# Computed density and band gap of crystals of space group R3m

For 14 crystals of space group R3m, the table gives the density and band gap. These values come from calculations with r2SCAN+rVV10+SOC, carried out in the unnamed plane-wave code.

| crystal | density (g/cm³) | band gap (eV) |
|---|---|---|
| MoTe2 | 7.528 | 0.887 |
| Zn4PbSe5 | 5.752 | 0.581 |
| Sc2GeTe4 | 5.398 | 0.000 |
| TiSi4C5 | 3.377 | 1.122 |
| Si4SnC5 | 4.249 | 1.352 |
| ReTeS | 9.076 | 0.000 |
| GeBi2Te4 | 7.200 | 0.000 |
| In2GeTe4 | 6.426 | 0.000 |
| Cd2TeSe | 5.703 | 0.374 |
| MoSe2 | 6.807 | 0.976 |
| TiSi8SnC10 | 3.824 | 0.000 |
| Zn4PbTe5 | 5.922 | 0.414 |
| ZnPbTeSe | 6.281 | 0.861 |
| GeSb2Te4 | 6.213 | 0.000 |

In this set, the band gap does not follow the density in any recognisable way.